**Minimum direct gaps in a set of crystals of three elements**

This table collects PBEsol results for the minimum direct gaps of 13 crystals of three elements. I performed the calculations with Quantum ESPRESSO. For the crystal structures, I relied on a prior relaxation performed with PBE. The column of mean atomic masses reflects only the composition given by each formula, not the calculations.

| crystal | mean atomic mass (u) | minimum direct gap (eV) |
|---|---|---|
| LiNbO3 (R3c) | 29.6 | 3.5 |
| Ca4PdO6 (R-3c) | 33.0 | 1.8 |
| Li2HfF6 (P-31m) | 34.0 | 7.7 |
| Al2InN3 (Cmc2_1) | 35.1 | 2.1 |
| B3SbP2 (Imm2) | 36.0 | 0.7 |
| Mg4Se3S (Pm-3m) | 45.8 | 1.8 |
| ZnSnO3 (R-3) | 46.4 | 1.3 |
| Ga6P5N (C222) | 48.9 | 0.7 |
| ZnIn2O4 (spinel) | 51.3 | 1.1 |
| YTaO4 (I-4m2) | 55.6 | 3.0 |
| CuAgCl2 (P3m1) | 60.6 | 0.2 |
| MgZnSe2 (R-3m) | 61.9 | 0.6 |
| Al2Ga3Sb5 (I-4m2) | 87.2 | 0.2 |

In general, the minimum direct gap is smaller where the mean atomic mass is higher, although the trend is not strict. An exception is found for YTaO4 and B3SbP2: the mean atomic mass of YTaO4 is higher (55.6 u against 36.0 u), yet its minimum direct gap is larger (3.0 eV against 0.7 eV).